Table of maximum gap near the Fermi level and maximum atomic spin moment: point defects in crystals that contain oxygen

Calculated with PBE+rVV10L in VASP 6.6.1, the maximum gap near the Fermi level and maximum atomic spin moment of 8 point defects in crystals that contain oxygen are listed here. Structures come from an earlier relaxation with r2SCAN.

| crystal | crystal structure | defect | max. gap near the Fermi level (eV) | max. spin moment of an atom (μB) |
|---|---|---|---|---|
| SiGe3O8 | C2/m | Ge vacancy (site 1 of 2), cell of 47 atoms | 2.27 | 0.5 |
| NaReO4 | I4_1/a | 12.5% N | 2.27 | 0.5 |
| HfTiO4 | P2_1/m | Ti vacancy, cell of 23 atoms | 2.56 | 0.7 |
| TaAlO4 | Pbcn | W-doped, cell of 48 atoms | 2.70 | 0.7 |
| YScTa2O8 | P2 | 12.5% F | 3.04 | 0.3 |
| LuScAl2O6 | P-3m1 | Cl-doped, cell of 30 atoms | 3.63 | 0.2 |
| Mg2SiSnO6 | R3 | Ga-doped, cell of 40 atoms | 3.81 | 0.1 |
| SiGeO4 | C2 | 12.5% Al | 3.84 | 0.2 |

The 3 crystals that contain silicon have a mean maximum atomic spin moment of 0.3 μB, the others one of 0.5 μB. A larger maximum gap near the Fermi level tends to go with a smaller maximum atomic spin moment, with some exceptions. An exception is W-doped TaAlO4. Its maximum gap near the Fermi level, 2.70 eV, is larger than that of the Ge vacancy in SiGe3O8, 2.27 eV, but its maximum atomic spin moment, 0.7 μB, is larger than the 0.5 μB of the Ge vacancy in SiGe3O8.